The net spin moments per atom given here for 6 crystals that contain chromium were obtained by calculation, using BLYP as implemented in Quantum ESPRESSO. The calculations use structures that had first been relaxed with PBEsol. Please keep in mind that the mean atomic mass follows from the formula alone and did not come out of the calculations.

| crystal | structure | mean atomic mass (u) | net moment per atom (μB) |
|---|---|---|---|
| LaCrSi | P4/nmm | 73 | 0.814 |
| MnCrSeS | P3m1 | 54 | 1.008 |
| KLaCrO3 | Imm2 | 46 | 0.000 |
| Cr4AlS8 | F-43m | 38 | 0.076 |
| MgCr4NiO8 | F-43m | 30 | 0.936 |
| CrB2 | P6/mmm | 25 | 0.310 |

MnCrSeS has the largest net spin moment per atom in this set, 1.008 μB, while KLaCrO3 has the smallest, 0.000 μB. Knowing the mean atomic mass of a crystal in this set does not tell you much about its net spin moment per atom.

Calculations of this kind do not show whether all of these crystals can be made, and some of them exist only on paper.